# Crystals that contain neodymium, calculated density and volume per atom

For 11 crystals that contain neodymium, the table gives the density and volume per atom, as calculated with SevenNet-0 in SevenNet. Unlike the other columns, the mean atomic mass is not a result of the calculations but of the formula.

| crystal | structure | density (g/cm³) | mean atomic mass (u) | volume per atom (Å³) |
|---|---|---|---|---|
| NdAgO2 | I4_1/amd | 7.31 | 71.03 | 16.13 |
| NdAl3NiPd | P6_3/mmc | 6.16 | 65.05 | 17.53 |
| NdCdPd | P-62m | 8.53 | 121.02 | 23.55 |
| NdY2ClO4 | P4/mmm | 4.87 | 52.69 | 17.96 |
| Nd2CoO4 | I4/mmm | 7.29 | 58.77 | 13.38 |
| NdAlO3 | cubic perovskite | 6.77 | 43.84 | 10.75 |
| NdIrO3 | cubic perovskite | 9.98 | 76.89 | 12.80 |
| Nd2SO2 | P-3m1 | 6.22 | 70.51 | 18.82 |
| Nd2ZnO4 | I4/mmm | 7.31 | 59.69 | 13.56 |
| NdPd2Si2 | I4/mmm | 7.64 | 82.65 | 17.97 |
| NdNiO3 | cubic perovskite | 7.49 | 50.19 | 11.13 |

The mean atomic mass tends to be higher where the volume per atom is larger. An exception: the volume per atom of NdY2ClO4 is larger than that of NdIrO3 (17.96 Å³ against 12.80 Å³), but its mean atomic mass is lower (52.69 u against 76.89 u).